Calculations with PBEsol in VASP 6.6.1 supplied the minimum direct gap, electron affinity and mean nearest-neighbour distance of the 9 single layers that contain sulfur shown in the table.

\begin{tabular}{lrrr}
\hline
crystal & minimum direct gap (eV) & electron affinity (eV) & mean nearest-neighbour distance (Å) \\
\hline
In2S3 & 1.794 & 4.17 & 2.472 \\
BiAsS3 & 1.427 & 4.50 & 2.439 \\
Ta2MoS6 & 0.229 & 5.68 & 2.424 \\
HgBiSeS2 & 0.958 & 4.32 & 2.422 \\
YSbS3 & 1.827 & 4.38 & 2.601 \\
ZrHf2TiS8 & 0.584 & 5.57 & 2.471 \\
ZrHf4SnS12 & 0.698 & 5.71 & 2.530 \\
Al6Se5S & 1.990 & 3.96 & 2.404 \\
Ba3SO6 & 3.119 & 1.35 & 1.947 \\
\hline
\end{tabular}

A larger minimum direct gap tends to go with a smaller electron affinity, although not in every case. Take BiAsS3 and HgBiSeS2. The minimum direct gap of BiAsS3 is larger, 1.427 eV against 0.958 eV, but its electron affinity, 4.50 eV, is larger than that of HgBiSeS2, 4.32 eV. The minimum direct gap is largest for Ba3SO6, with 3.119 eV, and smallest for Ta2MoS6, with 0.229 eV.